### Results for films that contain silicon: work function and surface energy

Below are 11 films that contain silicon with their work function and surface energy. All values were calculated with PBEsol in GPAW 26.7.0.

| crystal | crystal structure | film | work function (eV) | surface energy (J/m²) |
|---|---|---|---|---|
| WMoSi4(110) | Cmme | 3.9 Å | 4.987 | 2.797 |
| PtIrSi2(010) | Pmc2_1 | 12.0 Å | 4.739 | 2.410 |
| ZrCuSiP(100) | P4/nmm | 5.3 Å | 4.694 | 2.103 |
| Pd2SiGe(100) | P2_1 | 4.9 Å | 4.618 | 0.777 |
| TiTaSi2(11-20) | R-3m | 7.1 Å | 4.568 | 2.041 |
| WSiGe(100) | Ibam | 8.0 Å | 4.519 | 2.199 |
| SiC7(11-20) | P3m1 | 5.3 Å | 4.493 | 0.875 |
| W2Si3Ge(010) | Cmmm | 7.9 Å | 4.489 | 2.383 |
| WSi2(110) | I4/mmm | 20.4 Å | 4.358 | 2.539 |
| TaSi2C3(11-20) | P3m1 | 7.9 Å | 4.284 | 2.273 |
| YTaBe2Si2(11-20) | P-3m1 | 3.7 Å | 4.254 | 2.134 |

The surface energy ranges from 0.777 J/m² for Pd2SiGe(100) up to 2.797 J/m² for WMoSi4(110). The work function does not follow the surface energy in any clear way in this set. Split the table into the 4 crystals that contain tungsten and the rest, and the mean surface energy is 2.479 J/m² in the first group and 1.802 J/m² in the second.